The table below gives the volume per atom and bulk modulus of 7 crystals that contain nitrogen, all calculated with WC in SIESTA.

```
crystal    structure  volume per atom (Å³)  bulk modulus (GPa)
LuN        rock salt                 13.08               169.6
Ca6SbAsN2      Fm-3m                 21.60                64.9
YIn3N4         Pm-3m                 13.37               164.1
ZrHfN2        P4/mmm                 11.68               280.3
VN           WC type                  8.47               359.8
MgPbN2          R-3m                 12.77               133.0
Ca3SbN         Pm-3m                 22.26                63.8
```

There is a tendency for the bulk modulus to be lower in crystals whose volume per atom is larger. An exception is LuN: its volume per atom is larger than that of MgPbN2 (13.08 Å³ against 12.77 Å³), yet its bulk modulus is higher (169.6 GPa against 133.0 GPa). Ca3SbN has the largest volume per atom in the table (22.26 Å³). The smallest volume per atom belongs to VN (8.47 Å³).